Calculated band gap, shear modulus and Debye temperature of crystals of space group Fm-3m

The table below lists the band gap, shear modulus and Debye temperature of 20 crystals of space group Fm-3m, calculated with PBEsol in Quantum ESPRESSO. From the formula alone follows the mean atomic mass, so this column is not a calculated result.

```
crystal    band gap (eV)  mean atomic mass (u)  shear modulus (GPa)  elastic Debye temperature (K)
Ca6GeO8             2.76                    29                73.02                            624
BaCaLi2H6           1.66                    20                48.76                            591
Sc6In2CN            0.00                    53                89.12                            535
BaSrNb2O6           0.00                    51                91.79                            534
Sc6InSnC2           0.00                    53                88.19                            533
RbKMg2F6            7.12                    29                46.43                            500
TiTaRh6             0.00                   106               161.00                            492
Cr3W                0.00                    85               130.06                            486
VMo3                0.00                    85               112.28                            466
NbMo3               0.00                    95               112.37                            444
Cs2MgZnF6           5.41                    47                36.57                            356
Sr6BiSbN2           0.19                    88                40.81                            300
Ca3Ga               0.00                    47                12.91                            236
NaAsF6              4.91                    26                 8.40                            234
K2PdF6              2.16                    33                 9.77                            221
Cs2NaYCl6           5.04                    59                11.35                            199
Ag2SiF6             2.18                    40                 8.72                            187
Ba2MgWSe6           0.00                    96                15.94                            183
Cs2SiF6             7.22                    45                 6.99                            167
CuAu7               0.00                   180                28.40                            166
```

At 624 K, the Debye temperature of Ca6GeO8 is the highest in the table, while CuAu7 has the lowest, 166 K. Where the shear modulus is higher, the Debye temperature is in most cases higher too. For TiTaRh6 and Ca6GeO8, the tendency is reversed. Although TiTaRh6 has the higher shear modulus (161.00 GPa against 73.02 GPa), its Debye temperature of 492 K is lower than that of Ca6GeO8, 624 K.